This table collects 10 films that contain titanium. Their work function and density of states near the Fermi level were calculated with VASP at the optB86b-vdW level. We started from structures that had been relaxed with PBEsol.

```
crystal       crystal structure                    film  work function (eV)  DOS within 0.2 eV of the Fermi level (states/eV per atom)
TiSiGe(110)                Fdd2                  10.6 Å               4.420                                                       0.51
TiGe2(010)                 Immm                   7.0 Å               4.399                                                       0.65
TiZn3(111)           Cu3Au type                  11.1 Å               4.023                                                       0.84
TiNbSi2(100)                  –  7 Å, Nb at the surface               4.021                                                       0.66
ZrTi(10-10)               P-3m1                   5.3 Å               3.953                                                       1.63
TiAl(001)                  C2/m                  17.3 Å               3.953                                                       0.82
ZrTiSi2(100)                  –  7 Å, Zr at the surface               3.731                                                       0.52
TiTa(100)                  Cmmm                   9.7 Å               3.718                                                       1.56
Ti2N(001)              I4_1/amd                   4.4 Å               3.473                                                       0.58
TiSi(100)                  Pnma                  12.9 Å               3.161                                                       0.54
```

The density of states near the Fermi level spans from 0.51 states/eV per atom for TiSiGe(110) up to 1.63 states/eV per atom for ZrTi(10-10). We see no clear connection between work function and density of states near the Fermi level across these crystals.